I used SIESTA 5.4.2 with LDA to calculate the effective electron mass and band gap of 8 crystals of three elements, and the table lists the results. Before these calculations, I relaxed the crystal structures with PBE. Unlike the other columns, the mean atomic mass was not calculated but derived from the formula of each crystal.

| crystal | structure | mean atomic mass (u) | electron mass (mₑ) | band gap (eV) |
|---|---|---|---|---|
| SiGeO4 | F-43m | 27 | 0.581 | 3.9 |
| ScAl3N4 | P3m1 | 23 | 0.953 | 2.9 |
| Bi3AsO7 | P-1 | 74 | 0.908 | 1.9 |
| Si7SnC8 | P3m1 | 26 | 0.379 | 0.8 |
| BaPt2Se3 | P4_12_12 | 127 | 0.951 | 0.6 |
| ScAlN2 | R-3m | 25 | 0.348 | 0.4 |
| Ga3As2P | P3m1 | 65 | 0.032 | 0.4 |
| Zn5GeO6 | P3m1 | 41 | 0.209 | 0.4 |

ScAl3N4 and BaPt2Se3 have nearly the same effective electron mass (0.953 mₑ and 0.951 mₑ), yet their band gaps differ clearly: 2.9 eV against 0.6 eV. The table shows a general trend of larger band gaps in crystals with larger effective electron masses. BaPt2Se3 does not fit this tendency: its effective electron mass is larger than that of SiGeO4 (0.951 mₑ against 0.581 mₑ), yet its band gap is smaller (0.6 eV against 3.9 eV).